# A table of point defects in crystals that contain gallium with their substitution energy and change in volume per atom

Below are 10 point defects in crystals that contain gallium. Their substitution energy and change in volume per atom come from MACE-MPA-0 calculations carried out in MACE 0.3.16.

| crystal | crystal structure | defect | substitution energy (eV) | change in volume (%) |
|---|---|---|---|---|
| Ga4GeO8 | C2/m | Si-doped, cell of 26 atoms | -1.5 | -2.16 |
| GaAl3As4 | Cm | Mg-doped, cell of 32 atoms | 0.1 | 1.75 |
| Ga4In2Sb3P3 | Pmm2 | Cd-doped, cell of 24 atoms | 0.2 | -0.56 |
| GaIn3P4 | Amm2 | Cd-doped, cell of 32 atoms | 0.3 | -0.16 |
| Ga2Au | antifluorite | Sn-doped, cell of 24 atoms | 0.3 | 2.12 |
| GaPt6Bi | P4/mmm | Ge-doped, cell of 32 atoms | 0.7 | 0.45 |
| Al3Ga3AsP5 | Cm | Zn-doped, cell of 24 atoms | 0.8 | 0.22 |
| GaP | wurtzite | B-doped, cell of 36 atoms | 1.5 | -2.74 |
| GaInO3 | C2/m | Sn-doped, cell of 30 atoms | 1.6 | 2.27 |
| ScAl2GaAs4 | I4/mmm | C-doped, cell of 32 atoms | 1.8 | -2.05 |

The change in volume per atom ranges from -2.74 % for B-doped GaP to 2.27 % for Sn-doped GaInO3. No clear link between substitution energy and change in volume per atom can be seen in these values. The defects considered are neutral. Atoms removed or added are exchanged with the pure elements.